## Table of density of states near the Fermi level and density for crystals of three elements

The table lists the density of states near the Fermi level and density of 9 crystals of three elements, calculated with PBE in SIESTA.

```
crystal    structure  DOS within 0.2 eV of the Fermi level (states/eV per atom)  density (g/cm³)
SrSi2Sn2       P-3m1                                                      0.259              4.6
Cd2TeSe         R-3m                                                      0.302              6.8
TiVSi4          F222                                                      0.336              4.3
LaNi2P2       I4/mmm                                                      0.394              6.7
Hf3SiO4         Imm2                                                      0.462             10.1
Ni2PI         Pmn2_1                                                      0.597              6.0
LiLaNi         P-62m                                                      0.624              5.5
NaLaBi        I4/mmm                                                      0.706              5.6
Ti3Mo3Si4       Amm2                                                      0.780              6.1
```

The highest density in the table belongs to Hf3SiO4 (10.1 g/cm³), the lowest to TiVSi4 (4.3 g/cm³). The density of states near the Fermi level does not follow the density in any clear way here.